**Point defects in crystals that contain fluorine: maximum gap near the Fermi level and maximum atomic spin moment**

Calculated maximum gap near the Fermi level and maximum atomic spin moment are given for 6 point defects in crystals that contain fluorine, using revPBE as implemented in SIESTA 5.4.2. All structures had previously been relaxed at the PBEsol level.

| crystal | crystal structure | defect | max. gap near the Fermi level (eV) | max. spin moment of an atom (μB) |
|---|---|---|---|---|
| KMgF3 | cubic perovskite | Sb-doped, cell of 35 atoms | 3.15 | 0.60 |
| Li6MgF8 | Fm-3m | Li vacancy, cell of 29 atoms | 8.72 | 0.13 |
| MgF2 | Pa-3 | S-doped, cell of 24 atoms | 3.89 | 0.70 |
| CsBrF4 | Immm | S-doped, cell of 24 atoms | 1.40 | 0.60 |
| MnNiF4 | Cmmm | Mn-on-Ni antisite, cell of 24 atoms | 1.03 | 4.56 |
| CsNiF3 | P6_3/mmc | Ni vacancy, cell of 29 atoms | 1.52 | 1.92 |

Where the maximum atomic spin moment is larger, the maximum gap near the Fermi level is usually smaller. This does not hold for S-doped MgF2 and S-doped CsBrF4: S-doped MgF2 has the larger maximum atomic spin moment (0.70 μB against 0.60 μB), but its maximum gap near the Fermi level is larger (3.89 eV against 1.40 eV). We find the smallest maximum gap near the Fermi level for the Mn-on-Ni antisite in MnNiF4, 1.03 eV, and the largest for the Li vacancy in Li6MgF8, 8.72 eV.